Using UPET 0.3.1 and PET-MAD-S 1.6, I worked out the mean nearest-neighbour distance and formation energy of 15 crystals that contain indium. The results are gathered in the table. I include the mean atomic mass for reference. It depends only on the formula.

| crystal | structure | mean nearest-neighbour distance (Å) | formation energy (eV/atom) | mean atomic mass (u) |
|---|---|---|---|---|
| AlIn2SbN2 | Imm2 | 2.17 | −0.132 | 67.7 |
| In4Sb3N | P-4m2 | 2.61 | 0.025 | 104.8 |
| InCuPd2 | P3m1 | 2.68 | 0.028 | 97.8 |
| Ga5InAs6 | Cm | 2.47 | −0.409 | 76.1 |
| GaIn4P5 | R3m | 2.49 | −0.382 | 68.4 |
| In4AsP3 | P3m1 | 2.57 | −0.365 | 78.4 |
| GaIn3S4 | I-42m | 2.55 | −0.635 | 67.8 |
| In3Tl5C6 | Pm | 2.28 | 1.267 | 102.7 |
| AlIn2P3 | I-4m2 | 2.47 | −0.479 | 58.3 |
| In5Sb2As3 | Imm2 | 2.68 | −0.308 | 104.2 |
| LiIn2Ag2 | R-3m | 2.82 | −0.148 | 90.5 |
| InW3 | Fm-3m | 2.80 | 0.595 | 166.6 |
| In3Sn | Fm-3m | 3.25 | 0.071 | 115.8 |
| GaIn2BiP2 | P3m1 | 2.52 | −0.242 | 95.0 |
| In5As2P3 | C2 | 2.57 | −0.376 | 81.7 |

The mean atomic mass and the formation energy largely move in step: the higher the one, the higher the other, as a rule. The rule does not hold for In5As2P3 compared with AlIn2SbN2. Its mean atomic mass is higher (81.7 u versus 67.7 u), but its formation energy is lower (−0.376 eV/atom versus −0.132 eV/atom). Nearly equal mean atomic masses need not mean similar formation energies. In3Tl5C6 has 102.7 u and 1.267 eV/atom, In5Sb2As3 has 104.2 u and −0.308 eV/atom. Averaging the formation energy gives −0.417 eV/atom for the 4 crystals that contain gallium and 0.016 eV/atom for all the others.